**Computed effective hole mass and minimum direct gap for a set of crystals of four elements**

Below are 7 crystals of four elements with their effective hole mass and minimum direct gap. Every value comes from a PBE+D3(BJ) calculation in GPAW.

| crystal | structure | hole mass (mₑ) | minimum direct gap (eV) |
|---|---|---|---|
| Ga2In6Se5S3 | P3m1 | 0.179 | 0.46 |
| ZrHf3Se4S4 | P3m1 | 0.287 | 0.63 |
| NaLiNb2Br12 | Pc | 1.917 | 1.45 |
| Ga2Te2ICl | P2/m | 0.690 | 1.51 |
| Nb2BiSbCl16 | C2 | 1.926 | 1.56 |
| ZrHf3N4Cl4 | Cm | 0.977 | 2.40 |
| TiSb2H2O6 | P-3m1 | 2.435 | 2.45 |

Crystals with a larger effective hole mass mostly have a larger minimum direct gap as well. NaLiNb2Br12 and Ga2Te2ICl go against the tendency. With 1.917 mₑ against 0.690 mₑ, the effective hole mass of NaLiNb2Br12 is larger, while its minimum direct gap, 1.45 eV, is smaller than that of Ga2Te2ICl, 1.51 eV.

Not all of these crystals are necessarily accessible. Calculations like these cannot decide that, and some structures exist only on paper.